## Computed volume per atom and density of selected crystals of space group P2/m

The volume per atom and density of 7 crystals of space group P2/m were computed with CP2K 2026.2, using PBE, and are shown in the following table. Unlike the other columns, the mean atomic mass is taken from the formula, not from the calculations.

| crystal | volume per atom (Å³) | mean atomic mass (u) | density (g/cm³) |
|---|---|---|---|
| ZrSiGe2O8 | 10.195 | 32.7 | 5.33 |
| Co2NiPtSi8 | 13.796 | 49.7 | 5.98 |
| WMo3N4 | 10.156 | 66.0 | 10.79 |
| TaNbMo2 | 16.936 | 116.4 | 11.42 |
| NbW2Mo | 16.463 | 139.1 | 14.03 |
| AgAuPt2 | 16.535 | 173.8 | 17.45 |
| PtW3 | 15.975 | 186.7 | 19.40 |

Sorted by density, the crystals stand in exactly the same order as sorted by mean atomic mass, with no exception. Averaged over the 3 crystals that contain tungsten, the density is 14.74 g/cm³. The remaining crystals give a mean of 10.04 g/cm³.